Calculations with PBEsol in the unnamed code give the formation energy, mean nearest-neighbour distance, net spin moment per atom and density of the 9 crystals of space group Pm shown in the table.

| crystal | formation energy (eV/atom) | mean nearest-neighbour distance (Å) | net moment per atom (μB) | density (g/cm³) |
|---|---|---|---|---|
| Ba2VSbO6 | -2.299 | 2.00 | 0.1 | 5.17 |
| Mn3CoB4 | -0.504 | 1.97 | 0.7 | 6.98 |
| MnCo3B4 | -0.455 | 1.95 | 0.2 | 7.45 |
| CoHg3O4 | -0.379 | 1.98 | 0.0 | 9.67 |
| YCo2Au2As2 | -0.349 | 2.47 | 0.0 | 10.89 |
| LaYCo4Au4As4 | -0.348 | 2.50 | 0.1 | 10.99 |
| MnFe2Ni6Pd3 | -0.065 | 2.49 | 1.2 | 9.75 |
| Co10NiPt5 | -0.049 | 2.47 | 1.3 | 13.98 |
| Mn2Fe2CoNiPt2 | 0.094 | 2.49 | 1.8 | 12.04 |

MnCo3B4 has the smallest mean nearest-neighbour distance (1.95 Å), and LaYCo4Au4As4 the largest (2.50 Å). Mean nearest-neighbour distance and formation energy tend to rise together, a larger mean nearest-neighbour distance mostly going with a higher formation energy. Although the mean nearest-neighbour distance of Ba2VSbO6 is larger than that of MnCo3B4 (2.00 Å against 1.95 Å), its formation energy is lower (-2.299 eV/atom against -0.455 eV/atom).